**Calculated density of states near the Fermi level and mean nearest-neighbour distance of films that contain palladium**

For each of 7 films that contain palladium the table gives density of states near the Fermi level and mean nearest-neighbour distance from r2SCAN+D3(BJ)-ATM calculations run in the unnamed plane-wave code.

| crystal | crystal structure | film | DOS within 0.2 eV of the Fermi level (states/eV per atom) | mean nearest-neighbour distance (Å) |
|---|---|---|---|---|
| CuPd3Sn4(10-10) | P-3m1 | 10.7 Å | 0.36 | 2.668 |
| ZrPd7As2(100) | I4/mmm | 8.1 Å | 0.45 | 2.542 |
| Pd3PtTe4(10-10) | – | 7 Å, Te at the surface | 0.46 | 2.716 |
| PdGe(001) | Pnma | 6.2 Å | 0.49 | 2.480 |
| Pd3PtTe2Se2(10-10) | – | 7 Å, Se at the surface | 0.63 | 2.671 |
| PdPt(101) | P4/mmm | 11.2 Å | 1.82 | 2.737 |
| PdPt2(110) | I4/mmm | 5.9 Å | 1.82 | 2.722 |

A larger mean nearest-neighbour distance generally goes with a higher density of states near the Fermi level here, though not in every case. Not every pair fits. Although the mean nearest-neighbour distance of CuPd3Sn4(10-10) is larger than that of PdGe(001) (2.668 Å, 2.480 Å), its density of states near the Fermi level, 0.36 states/eV per atom, is lower than the 0.49 states/eV per atom of PdGe(001).